My calculations with SevenNet-0 in SevenNet gave the density, mean nearest-neighbour distance and formation energy of the 15 crystals with the Heusler structure that contain silicon shown in the table. Unlike the other columns, the mean atomic mass comes from the formula and not from the calculations.

```
crystal  density (g/cm³)  mean nearest-neighbour distance (Å)  mean atomic mass (u)  formation energy (eV/atom)
LiNi2Si             5.97                               2.3970                 38.10                       -0.50
LiCo2Si             6.18                               2.3723                 38.22                       -0.41
AlFe2Si             6.28                               2.4277                 41.69                       -0.52
MgCo2Si             6.07                               2.4734                 42.56                       -0.33
CrFe2Si             7.36                               2.4135                 47.94                       -0.38
MnFe2Si             7.42                               2.4187                 48.68                       -0.39
MnCo2Si             7.48                               2.4381                 50.22                       -0.45
Mo2SiGe             8.19                               2.6809                 73.15                       -0.38
Ru2SiGe             9.34                               2.5956                 75.71                       -0.39
Fe2ReSi            11.73                               2.4656                 81.50                       -0.29
Co2ReSi            11.75                               2.4796                 83.04                       -0.13
Ni2AuSi            11.13                               2.5504                 85.61                       -0.14
LiIr2Si            14.13                               2.5202                104.87                       -0.67
BePt2Si            13.68                               2.5636                106.81                       -0.55
Ir2SiGe            14.04                               2.6514                121.29                       -0.19
```

I found the largest mean nearest-neighbour distance for Mo2SiGe, at 2.6809 Å, while the smallest belongs to LiCo2Si, at 2.3723 Å. As far as I can see, the mean atomic mass tends to be higher where the mean nearest-neighbour distance is larger, with some exceptions. For Mo2SiGe and LiIr2Si, the relation is reversed. The mean nearest-neighbour distance of Mo2SiGe is larger (2.6809 Å against 2.5202 Å), but its mean atomic mass is lower (73.15 u against 104.87 u). Although the mean nearest-neighbour distance of MgCo2Si (2.4734 Å) hardly differs from that of Co2ReSi (2.4796 Å), the mean atomic mass is 42.56 u in one case and 83.04 u in the other.